**Computed substitution energy, change in volume per atom and distance to the site's neighbours of nitrogen-doped crystals**

The table below collects the substitution energy, change in volume per atom and distance to the site's neighbours of 20 nitrogen-doped crystals, all of which were calculated at the SevenNet-l3i5 level with SevenNet.

```
crystal     crystal structure                                                               defect  substitution energy (eV)  change in volume (%)  mean distance to neighbours (Å)
In5AgSe4S4              P-42m                                            N-doped, cell of 28 atoms                      2.90                  −3.0                            2.092
SiGe                    P-6m2  N-doped, +0.8% biaxial strain in the (0001) plane, cell of 36 atoms                      0.69                  −2.0                            2.002
In2PO5                    P-1                                            N-doped, cell of 32 atoms                      3.54                  −1.6                            1.597
SiC               zinc blende                                            N-doped, cell of 32 atoms                     −1.11                  −0.5                            1.907
Ti3NbAl2C2               P3m1                                            N-doped, cell of 32 atoms                     −1.19                  −0.3                            2.138
GeC                 rock salt                                            N-doped, cell of 32 atoms                     −1.77                  −0.2                            2.213
C                     diamond                                            N-doped, cell of 54 atoms                      0.70                  −0.1                            1.585
CsOs2O6                 Fd-3m                                            N-doped, cell of 36 atoms                      2.41                  −0.1                            1.787
Si2GeSnC2                P3m1                                            N-doped, cell of 36 atoms                     −1.12                  −0.1                            1.900
Ag2O                    Pn-3m                                            N-doped, cell of 24 atoms                      2.88                   0.0                            2.045
CaIrO3                   Cmcm                                            N-doped, cell of 30 atoms                      2.95                   0.1                            1.912
IrO2                     Pa-3                                            N-doped, cell of 24 atoms                      2.47                   0.2                            1.980
LaHO                   P4/nmm                                            N-doped, cell of 24 atoms                      4.52                   0.2                            2.411
TaNbO5                 P2_1/m                                            N-doped, cell of 28 atoms                      4.37                   0.3                            1.895
TiO2                   P3_121                                            N-doped, cell of 27 atoms                      4.81                   0.3                            1.832
Ba2LaTaO6                 R-3                                            N-doped, cell of 30 atoms                      5.01                   0.4                            1.979
HfSiO4               I4_1/amd                                            N-doped, cell of 36 atoms                      5.52                   0.6                            1.707
Ba2ZrHfO6              P4/mmm                                            N-doped, cell of 30 atoms                      5.34                   0.7                            2.132
Ga3InO6                    Cm                                            N-doped, cell of 30 atoms                      4.57                   0.8                            1.995
SiO2                   rutile                                            N-doped, cell of 24 atoms                      4.97                   1.6                            1.735
```

Across the table, the distance to the site's neighbours and the substitution energy appear largely unrelated. The distance to the site's neighbours spans the range from 1.585 Å for N-doped C to 2.411 Å for N-doped LaHO. The comparison of N-doped SiGe and N-doped Ga3InO6 is instructive: their distances to the site's neighbours, 2.002 Å and 1.995 Å, nearly coincide, yet their substitution energies of 0.69 eV and 4.57 eV are clearly apart. Throughout, the defects are taken to be neutral, and their energies are referred to the pure elements with which atoms are exchanged.